# A table of band gaps for crystals that contain selenium

We calculated the band gaps of 13 crystals that contain selenium with HISS. The calculations used the unnamed code. The table gives the results. Structural relaxation was done separately, with r2SCAN+rVV10. The column for mean atomic mass is derived from the formula rather than calculated.

| crystal | structure | mean atomic mass (u) | band gap (eV) |
|---|---|---|---|
| PbSe | P4/nmm | 143.1 | 0.744 |
| GePb3Se4 | Pm | 126.3 | 0.724 |
| GePb3Se4 | C2/m | 126.3 | 0.503 |
| GePb3Se4 | R-3m | 126.3 | 0.230 |
| AgPbSeBr | P4/nmm | 118.5 | 0.000 |
| Re2WTe2Se2S2 | P3m1 | 114.8 | 0.000 |
| Ta2WTe2Se2S2 | P3m1 | 113.7 | 0.000 |
| Ag2WSe4 | I-42m | 102.2 | 1.849 |
| WMo2Te2Se2S2 | P3m1 | 94.8 | 0.000 |
| Nb2WTe2Se2S2 | P3m1 | 94.1 | 0.000 |
| Ti2WTe2Se2S2 | P3m1 | 84.1 | 0.000 |
| Se2C | Pa-3 | 56.7 | 3.401 |
| SeO2 | P2_12_12_1 | 37.0 | 5.474 |

For the 5 crystals that contain sulfur, the band gap averages 0.000 eV. The remaining crystals average 1.616 eV. The mean atomic mass does not follow the band gap in any clear way here.

Whether every crystal here can be made is not settled by these calculations. Some are hypothetical.